Calculated data: mean nearest-neighbour distance and lattice parameter b of 6 crystals of space group Pnnm that contain tin. Method: PBE. Program: Quantum ESPRESSO.

| crystal | mean nearest-neighbour distance (Å) | b (Å) |
|---|---|---|
| NiCuSn2 | 2.608 | 7.0345 |
| CuPtSn2 | 2.683 | 7.1093 |
| CoCuSn2 | 2.584 | 7.1238 |
| CuPdSn2 | 2.704 | 7.1445 |
| CuAgSn2 | 2.720 | 7.3683 |
| CuAuSn2 | 2.719 | 7.4032 |

A larger lattice parameter b mostly goes with a larger mean nearest-neighbour distance in this table. CoCuSn2 goes against this: its lattice parameter b is larger than that of NiCuSn2 (7.1238 Å against 7.0345 Å), yet its mean nearest-neighbour distance is smaller (2.584 Å against 2.608 Å). For mean nearest-neighbour distance, the top value is 2.720 Å, for CuAgSn2. The bottom value is 2.584 Å, for CoCuSn2.